## Single layers: band gap and effective hole mass

The table below lists the band gap and effective hole mass of 6 single layers, all calculated with PBEsol in FLEUR. These runs start from structures that PBE had already relaxed.

| crystal | band gap (eV) | hole mass (mₑ) |
|---|---|---|
| GaN | 2.2 | 1.21 |
| MnCl2 | 1.7 | 1.08 |
| BN | 4.6 | 0.63 |
| LaSnSbTe4 | 0.7 | 0.28 |
| ZrHfTiS6 | 0.7 | 0.21 |
| HfTiS4 | 0.4 | 0.19 |

The largest band gap belongs to BN (4.6 eV), the smallest to HfTiS4 (0.4 eV). On the whole, effective hole mass goes up with band gap: where the band gap is larger, the effective hole mass tends to be larger too. BN and GaN go against this. BN has the larger band gap of the two (4.6 eV against 2.2 eV), yet its effective hole mass is smaller: 0.63 mₑ against 1.21 mₑ.